**A table of Young's modulus, Poisson's ratio, transverse speed of sound and minimum optical phonon frequency for crystals that contain cobalt**

This table gives calculated values of Young's modulus, Poisson's ratio, transverse speed of sound and minimum optical phonon frequency for 19 crystals that contain cobalt. The calculations were done with PET-OMat-S in UPET 0.3.1.

```
crystal     structure  Young's modulus (GPa)  Poisson's ratio  transverse speed of sound (km/s)  min. optical phonon at Γ (cm⁻¹)
NbAlCoNi         P4mm                  216.3             0.30                              3.32                            153.4
Al3Co2           R-3m                  149.3             0.30                              3.37                             86.0
Co4SiGe7           C2                  154.9             0.30                              2.83                            110.2
Al2Co2Cu3         R3m                  133.0             0.33                              2.68                             59.7
BeFeCo2        P4/mmm                  244.4             0.26                              3.60                            152.4
CoRhBiAs         P3m1                   86.7             0.38                              1.74                            100.9
LiScCo4Se8      F-43m                   18.5             0.46                              1.07                             83.3
Nb2CoCuSn2       P3m1                  141.2             0.32                              2.48                            103.0
Nb2Co3Ru3       P-4m2                  264.7             0.31                              3.15                            131.0
MnCoP2         Pmn2_1                  264.8             0.24                              4.10                            163.8
GdMgCo4         F-43m                   89.7             0.36                              2.03                            107.1
InCo2Ni        I4/mmm                  124.6             0.36                              2.23                            130.7
CoPt        NiAs type                  247.7             0.29                              2.48                             66.4
LaNbCoAu         Amm2                   67.9             0.39                              1.60                             69.4
Mn4GaCo2Si      P-4m2                  262.7             0.26                              3.64                            147.6
Al2CoNi          P2_1                  183.9             0.30                              3.48                            140.5
HfCoRuSi2        Cmme                  214.1             0.31                              3.01                             67.6
Co4Ir            C2/m                  249.9             0.25                              2.87                            126.0
CoAgPdSn           Pm                   68.8             0.39                              1.58                             70.5
```

The highest minimum optical phonon frequency in this table is that of MnCoP2, 163.8 cm⁻¹, while the lowest is that of Al2Co2Cu3, 59.7 cm⁻¹. Broadly speaking, where the minimum optical phonon frequency is higher, the transverse speed of sound is higher as well. Compared with HfCoRuSi2, GdMgCo4 has the higher minimum optical phonon frequency (107.1 cm⁻¹ against 67.6 cm⁻¹), yet its transverse speed of sound of 2.03 km/s is lower than the 3.01 km/s of HfCoRuSi2. The same thing happens with InCo2Ni and Al3Co2. Although InCo2Ni has a higher minimum optical phonon frequency than Al3Co2 (130.7 cm⁻¹ versus 86.0 cm⁻¹), its transverse speed of sound is lower (2.23 km/s versus 3.37 km/s). The 3 crystals that contain nickel have a mean minimum optical phonon frequency of 141.5 cm⁻¹, while the rest have a mean of 102.8 cm⁻¹.